### Density, density of states near the Fermi level and mean nearest-neighbour distance in crystals that contain lead

Listed below are 18 crystals that contain lead with their density, density of states near the Fermi level and mean nearest-neighbour distance, as computed with PBEsol in VASP. The column of mean atomic mass depends only on the formula of each crystal, not on the calculations.

```json
[
  {"crystal": "Mg4SiPb", "structure": "R3m", "mean atomic mass (u)": 55.4, "density (g/cm³)": 3.957, "DOS within 0.2 eV of the Fermi level (states/eV per atom)": 0.34, "mean nearest-neighbour distance (Å)": 2.82},
  {"crystal": "Li2PbAsP", "structure": "P4mm", "mean atomic mass (u)": 65.4, "density (g/cm³)": 5.186, "DOS within 0.2 eV of the Fermi level (states/eV per atom)": 0.40, "mean nearest-neighbour distance (Å)": 2.60},
  {"crystal": "TiRuPb2O6", "structure": "P4/mmm", "mean atomic mass (u)": 65.9, "density (g/cm³)": 9.095, "DOS within 0.2 eV of the Fermi level (states/eV per atom)": 0.37, "mean nearest-neighbour distance (Å)": 2.11},
  {"crystal": "CeCuPbO4", "structure": "I4mm", "mean atomic mass (u)": 67.8, "density (g/cm³)": 7.976, "DOS within 0.2 eV of the Fermi level (states/eV per atom)": 0.12, "mean nearest-neighbour distance (Å)": 2.15},
  {"crystal": "ZrRuPb2O6", "structure": "I4mm", "mean atomic mass (u)": 70.3, "density (g/cm³)": 8.873, "DOS within 0.2 eV of the Fermi level (states/eV per atom)": 0.30, "mean nearest-neighbour distance (Å)": 2.11},
  {"crystal": "Si3Pb", "structure": "P2/m", "mean atomic mass (u)": 72.9, "density (g/cm³)": 5.049, "DOS within 0.2 eV of the Fermi level (states/eV per atom)": 0.12, "mean nearest-neighbour distance (Å)": 2.43},
  {"crystal": "HfNbPb2O6", "structure": "Fm-3m", "mean atomic mass (u)": 78.2, "density (g/cm³)": 9.605, "DOS within 0.2 eV of the Fermi level (states/eV per atom)": 0.41, "mean nearest-neighbour distance (Å)": 2.19},
  {"crystal": "LiPbP", "structure": "P4_2/mmc", "mean atomic mass (u)": 81.7, "density (g/cm³)": 5.373, "DOS within 0.2 eV of the Fermi level (states/eV per atom)": 0.20, "mean nearest-neighbour distance (Å)": 2.54},
  {"crystal": "BaIrPbO4", "structure": "I4mm", "mean atomic mass (u)": 85.8, "density (g/cm³)": 9.853, "DOS within 0.2 eV of the Fermi level (states/eV per atom)": 0.46, "mean nearest-neighbour distance (Å)": 2.16},
  {"crystal": "Ge9Pb", "structure": "Cm", "mean atomic mass (u)": 86.1, "density (g/cm³)": 5.781, "DOS within 0.2 eV of the Fermi level (states/eV per atom)": 0.07, "mean nearest-neighbour distance (Å)": 2.49},
  {"crystal": "Fe2RuPb", "structure": "Heusler", "mean atomic mass (u)": 105.0, "density (g/cm³)": 12.061, "DOS within 0.2 eV of the Fermi level (states/eV per atom)": 1.18, "mean nearest-neighbour distance (Å)": 2.66},
  {"crystal": "LiPb", "structure": "P4/mmm", "mean atomic mass (u)": 107.1, "density (g/cm³)": 8.218, "DOS within 0.2 eV of the Fermi level (states/eV per atom)": 0.34, "mean nearest-neighbour distance (Å)": 3.04},
  {"crystal": "CdSnPbSe3", "structure": "I4mm", "mean atomic mass (u)": 112.5, "density (g/cm³)": 7.210, "DOS within 0.2 eV of the Fermi level (states/eV per atom)": 0.07, "mean nearest-neighbour distance (Å)": 2.80},
  {"crystal": "SiPb", "structure": "P3m1", "mean atomic mass (u)": 117.6, "density (g/cm³)": 7.835, "DOS within 0.2 eV of the Fermi level (states/eV per atom)": 0.39, "mean nearest-neighbour distance (Å)": 2.72},
  {"crystal": "Zn2HgPb", "structure": "F-43m", "mean atomic mass (u)": 134.6, "density (g/cm³)": 10.449, "DOS within 0.2 eV of the Fermi level (states/eV per atom)": 0.41, "mean nearest-neighbour distance (Å)": 3.03},
  {"crystal": "GePb", "structure": "R3m", "mean atomic mass (u)": 139.9, "density (g/cm³)": 7.365, "DOS within 0.2 eV of the Fermi level (states/eV per atom)": 0.24, "mean nearest-neighbour distance (Å)": 2.65},
  {"crystal": "Pt2SiPb", "structure": "Pmc2_1", "mean atomic mass (u)": 156.4, "density (g/cm³)": 13.395, "DOS within 0.2 eV of the Fermi level (states/eV per atom)": 0.43, "mean nearest-neighbour distance (Å)": 2.48},
  {"crystal": "AuPb4", "structure": "Fd-3m", "mean atomic mass (u)": 205.2, "density (g/cm³)": 10.689, "DOS within 0.2 eV of the Fermi level (states/eV per atom)": 0.53, "mean nearest-neighbour distance (Å)": 2.70}
]
```

The 3 crystals in the table that contain ruthenium differ in mean density of states near the Fermi level from the others: 0.62 states/eV per atom compared with 0.30 states/eV per atom. The table shows a tendency for the density of states near the Fermi level to rise with the density. CeCuPbO4 departs from this tendency: its density is higher than that of Li2PbAsP (7.976 g/cm³ against 5.186 g/cm³), yet its density of states near the Fermi level is lower (0.12 states/eV per atom against 0.40 states/eV per atom). In addition, CdSnPbSe3 has a higher density than Mg4SiPb (7.210 g/cm³ and 3.957 g/cm³, respectively) but a lower density of states near the Fermi level (0.07 states/eV per atom and 0.34 states/eV per atom, respectively), which constitutes a further exception.